The maximum atomic spin moment and gap between filled and empty levels shown here for 11 point defects in crystals that contain oxygen were obtained by calculation, with PBE as the method and GPAW as the program. The crystal structures were relaxed beforehand with r2SCAN.

| crystal | crystal structure | defect | max. spin moment of an atom (μB) | gap between filled and empty levels (eV) |
|---|---|---|---|---|
| Rb3TaO8 | I-42m | Rb vacancy (12-fold site), cell of 23 atoms | 0.08 | 0.00 |
| Na2MgC2O6 | R-3 | Pb-doped, cell of 44 atoms | 0.13 | 0.56 |
| NaNO3 | R-3c | 16.7% F | 0.19 | 0.83 |
| ZrHfGe2O8 | I-4 | Sb-doped, cell of 24 atoms | 0.23 | 0.00 |
| ZnH2O2 | – | H vacancy, sheet, cell of 34 atoms | 0.24 | 0.00 |
| YAlO3 | R32 | 16.7% N | 0.25 | 0.38 |
| Zr2HfTiO8 | C222 | 12.5% N | 0.26 | 0.24 |
| ZnWO4 | P2/c | 12.5% N | 0.27 | 0.44 |
| HfGe3O8 | Cmmm | 6.25% N | 0.33 | 1.19 |
| ZrHf3O8 | I-42m | Cu-doped, cell of 24 atoms | 0.35 | 0.13 |
| Y2TaNbO8 | C2 | Hf-doped, cell of 24 atoms | 0.65 | 0.07 |

Between the gap between filled and empty levels and the maximum atomic spin moment there is no clear relation in this table.